**Calculated net spin moment per atom and formation energy of crystals that contain gallium**

Calculated values of the net spin moment per atom and formation energy are reported here for 8 crystals that contain gallium. All calculations were carried out in GPAW at the PBEsol level.

```
crystal,structure,net moment per atom (μB),formation energy (eV/atom)
Mn3Ga2Co6Ge,P-3m1,1.09,-0.24
CeGa2Ag2,I4/mmm,0.12,-0.35
Mn3Ga2Co6Si,P-3m1,1.09,-0.31
MnGa,P2_13,1.01,-0.02
Mn6GaInC2,R-3m,0.82,-0.08
MnGaCo2,Heusler,1.02,-0.23
Mn2GaB,Pmn2_1,0.95,-0.06
Mn3Ga2Fe3,C2/m,1.24,-0.05
```

Across these crystals, the net spin moment per atom gives no clear indication of the formation energy. A clear difference in formation energy is found between MnGa (-0.02 eV/atom) and MnGaCo2 (-0.23 eV/atom), despite a nearly identical net spin moment per atom of 1.01 μB and 1.02 μB. The mean formation energy is -0.26 eV/atom for the 3 crystals that contain cobalt and -0.11 eV/atom for all others. For MnGa a formation energy of -0.02 eV/atom was obtained, the highest in the set, and for CeGa2Ag2 one of -0.35 eV/atom, the lowest.